The maximum atomic spin moment, change in volume per atom and distance to the site's neighbours of point defects in crystals that contain tellurium

The table below holds 17 point defects in crystals that contain tellurium. Its columns give the maximum atomic spin moment, change in volume per atom and distance to the site's neighbours. The values come from calculations with r2SCAN in the unnamed plane-wave code.

```
crystal     crystal structure                      defect  max. spin moment of an atom (μB)  change in volume (%)  mean distance to neighbours (Å)
MgZn2Te3                 Imm2  Bi-doped, cell of 30 atoms                              0.31                 3.330                           3.1286
MgZn3Te4                 Pmm2  Sb-doped, cell of 32 atoms                              0.29                 2.909                           3.0469
ZnTe              zinc blende  Ti-doped, cell of 32 atoms                              1.63                 1.178                           2.7611
SrRuTeO6                 P312   N-doped, cell of 27 atoms                              1.38                 0.579                           1.9347
GaInAg2Te4                I-4  Ti-doped, cell of 40 atoms                              0.87                 0.471                           2.6894
BaTe                rock salt  Bi-doped, cell of 32 atoms                              0.45                 0.364                           3.5739
CrTe                NiAs type                    8.33% Br                              3.92                 0.319                           2.9362
MnCd3Te4                 Pmm2  Bi-doped, cell of 32 atoms                              4.40                 0.261                           2.8434
Mg2AlAgTe4              I-42m  Sb-doped, cell of 40 atoms                              0.26                 0.123                           2.7632
BeTe              zinc blende  Sn-doped, cell of 54 atoms                              0.34                 0.106                           2.5104
Ga2Te3                 I4_1md  As-doped, cell of 30 atoms                              0.44                -0.514                           2.4512
MgTe                 wurtzite  Si-doped, cell of 36 atoms                              0.75                -0.552                           2.7242
Mg4TeS3                    Pm  Br-doped, cell of 32 atoms                              0.07                -0.807                           2.7834
GeTe                      R3m                    6.25% Fe                              3.43                -1.268                           2.9526
AlAgTe2                 I-42d  As-doped, cell of 32 atoms                              0.22                -1.527                           2.5009
PbTe                rock salt                    6.25% Re                              0.88                -1.787                           2.7998
HgTe              zinc blende  Ni-doped, cell of 32 atoms                              1.06                -2.437                           2.5369
```

Compare the distance to the site's neighbours with the maximum atomic spin moment. No clear pattern connects the two in this table. Bi-doped MnCd3Te4 has the largest maximum atomic spin moment here, 4.40 μB. Br-doped Mg4TeS3 has the smallest, 0.07 μB.